# Results for point defects in crystals that contain iron: density of states near the Fermi level, change in volume per atom and distance to the site's neighbours

Each row is one of 14 point defects in crystals that contain iron. The columns hold the density of states near the Fermi level, change in volume per atom and distance to the site's neighbours. We calculated them in VASP 6.6.1 with PBEsol.

```
crystal     crystal structure                                             defect  DOS within 0.4 eV of the Fermi level (states/eV per atom)  change in volume (%)  mean distance to neighbours (Å)
MnFePt6                P4/mmm                                           4.17% Ag                                                        0.9                 0.380                           2.7616
LiFeP                  P4/nmm                                             25% Cu                                                        0.6                -4.317                           2.6574
Fe2Co3Ni3               P-4m2                                           16.7% Pd                                                        0.9                 2.954                           2.5218
MnFeCo3Ni3               P4mm                                           16.7% Pd                                                        1.2                 3.326                           2.5172
FeNi3              Cu3Au type                         Ge-doped, cell of 32 atoms                                                        1.0                 1.026                           2.5028
Fe                        bcc                                           3.12% Ta                                                        0.9                 1.902                           2.4883
Fe3CoNi8                 Pmmm                                           6.25% Al                                                        0.9                 1.154                           2.4871
Fe3Co                  P4/mmm                                             25% Mn                                                        0.9                -0.631                           2.4142
FeN                     I-4m2  6.25% Se, +2.4% biaxial strain in the (001) plane                                                        0.7                 2.770                           2.2577
Li2Fe2AsP                P4mm                         Co-doped, cell of 24 atoms                                                        0.5                -0.101                           2.2534
In2Fe2SeC                P4mm                          S-doped, cell of 24 atoms                                                        0.6                -0.995                           2.1850
Fe2TeO6              P4_2/mnm                                            8.33% P                                                        0.6                12.020                           2.1690
TiFeO3                    R-3                                           12.5% Mn                                                        0.4                -0.778                           1.9390
FeB4                     Pnnm                                            6.25% P                                                        0.4                 4.974                           1.8784
```

The largest distance to the site's neighbours belongs to MnFePt6 with 4.17% Ag (2.7616 Å). The smallest distance to the site's neighbours belongs to FeB4 with 6.25% P (1.8784 Å). Compare the density of states near the Fermi level with the distance to the site's neighbours. On the whole, a higher density of states near the Fermi level comes with a larger distance to the site's neighbours. Take Fe3CoNi8 with 6.25% Al and LiFeP with 25% Cu. The density of states near the Fermi level of Fe3CoNi8 with 6.25% Al is higher, 0.9 states/eV per atom against 0.6 states/eV per atom. But its distance to the site's neighbours is smaller, 2.4871 Å against 2.6574 Å. MnFeCo3Ni3 with 16.7% Pd against MnFePt6 with 4.17% Ag breaks the tendency too. The density of states near the Fermi level is 1.2 states/eV per atom for MnFeCo3Ni3 with 16.7% Pd and 0.9 states/eV per atom for MnFePt6 with 4.17% Ag, so MnFeCo3Ni3 with 16.7% Pd has the higher density of states near the Fermi level. Even so, MnFeCo3Ni3 with 16.7% Pd has the smaller distance to the site's neighbours, with 2.5172 Å against 2.7616 Å.